## Crystals that contain vanadium: calculated density, formation energy and volume per atom

Calculations with MS-PBEl in VASP 6.6.1 supplied the density, formation energy and volume per atom shown here for 15 crystals that contain vanadium. Values of mean atomic mass follow from the formula alone.

```
crystal          density (g/cm³)  formation energy (eV/atom)  mean atomic mass (u)  volume per atom (Å³)
MgVSe2 (C2/m)               4.85                     −1.0224                 58.30                 19.94
V2In (I4/mmm)               7.52                     −0.0059                 72.23                 15.95
V2Sn (I4/mmm)               7.77                     −0.1444                 73.53                 15.71
V6SnPb (Pm-3)               8.53                     −0.0023                 78.95                 15.36
TaVAl6 (P4/mmm)             5.35                     −0.3028                 49.22                 15.28
VMo3 (Fm-3m)                9.37                     −0.1131                 84.70                 15.00
V6GeSn (Pm-3)               7.25                     −0.2503                 62.12                 14.23
V6SiSn (Pm-3)               6.71                     −0.2649                 56.56                 14.00
V3Mo (Fm-3m)                7.45                     −0.0745                 62.19                 13.86
V2Si3Ge (Amm2)              5.46                     −0.2980                 43.13                 13.12
V3Al2WC2 (P3m1)             7.01                     −0.4119                 51.83                 12.28
V2GaC (R-3m)                6.39                     −0.4749                 45.90                 11.94
NbVN2 (P3m1)                6.00                     −0.6755                 42.97                 11.90
Ta2VN3 (R32)               12.44                     −1.0510                 75.81                 10.12
VMo2N3 (R32)                8.20                     −0.5045                 47.48                  9.62
```

- Among all entries, Ta2VN3 shows the highest density (12.44 g/cm³) and MgVSe2 the lowest (4.85 g/cm³).
- In general, a higher mean atomic mass goes with a higher density in this table.
- MgVSe2 and V2GaC run against this tendency: MgVSe2 has the higher mean atomic mass of the two (58.30 u against 45.90 u), yet its density is lower (4.85 g/cm³ against 6.39 g/cm³).
- The lower density of MgVSe2 comes from the room its atoms take up, 19.94 Å³ per atom against 11.94 Å³ for V2GaC. Density is mean atomic mass over volume per atom, and the larger volume outweighs the heavier atoms of MgVSe2.